The table below lists the surface energy, maximum atomic spin moment and density of states near the Fermi level of 8 films that contain selenium, all calculated with PBEsol in the unnamed code.

```json
[
  {"crystal": "Ba2TiMnSe6(10-10)", "crystal structure": "P-3m1", "film": "12.0 Å", "surface energy (J/m²)": 0.27, "max. spin moment of an atom (μB)": 2.7, "DOS within 0.2 eV of the Fermi level (states/eV per atom)": 0.303},
  {"crystal": "GaMo4Se8(001)", "crystal structure": "F-43m", "film": "5.1 Å", "surface energy (J/m²)": 0.49, "max. spin moment of an atom (μB)": 0.1, "DOS within 0.2 eV of the Fermi level (states/eV per atom)": 0.328},
  {"crystal": "HfVSe4(001)", "crystal structure": "P2_1/c", "film": "8.9 Å", "surface energy (J/m²)": 0.69, "max. spin moment of an atom (μB)": 1.4, "DOS within 0.2 eV of the Fermi level (states/eV per atom)": 0.457},
  {"crystal": "NbVSe4(001)", "crystal structure": "P2_1/c", "film": "8.6 Å", "surface energy (J/m²)": 0.68, "max. spin moment of an atom (μB)": 0.2, "DOS within 0.2 eV of the Fermi level (states/eV per atom)": 0.462},
  {"crystal": "La2Co2Se2O3(100)", "crystal structure": "I4/mmm", "film": "6.0 Å", "surface energy (J/m²)": 0.89, "max. spin moment of an atom (μB)": 1.9, "DOS within 0.2 eV of the Fermi level (states/eV per atom)": 0.475},
  {"crystal": "Mn2TeSe(11-20)", "crystal structure": "R3m", "film": "8.5 Å", "surface energy (J/m²)": 0.39, "max. spin moment of an atom (μB)": 4.2, "DOS within 0.2 eV of the Fermi level (states/eV per atom)": 0.489},
  {"crystal": "MnSe2(001)", "crystal structure": "Pa-3", "film": "11.6 Å", "surface energy (J/m²)": 0.75, "max. spin moment of an atom (μB)": 2.9, "DOS within 0.2 eV of the Fermi level (states/eV per atom)": 0.704},
  {"crystal": "MnFeSeS(11-20)", "crystal structure": "R3m", "film": "5.2 Å", "surface energy (J/m²)": 0.81, "max. spin moment of an atom (μB)": 3.3, "DOS within 0.2 eV of the Fermi level (states/eV per atom)": 0.770}
]
```

On the whole, maximum atomic spin moment and density of states near the Fermi level go together here: where the maximum atomic spin moment is larger, the density of states near the Fermi level is usually higher too. Exceptions exist. Take Ba2TiMnSe6(10-10): its maximum atomic spin moment, 2.7 μB, is larger than that of NbVSe4(001), 0.2 μB. Yet its density of states near the Fermi level, 0.303 states/eV per atom, is lower than that of NbVSe4(001), 0.462 states/eV per atom. For density of states near the Fermi level, the extremes are MnFeSeS(11-20) (0.770 states/eV per atom), with the highest value, and Ba2TiMnSe6(10-10) (0.303 states/eV per atom), with the lowest value.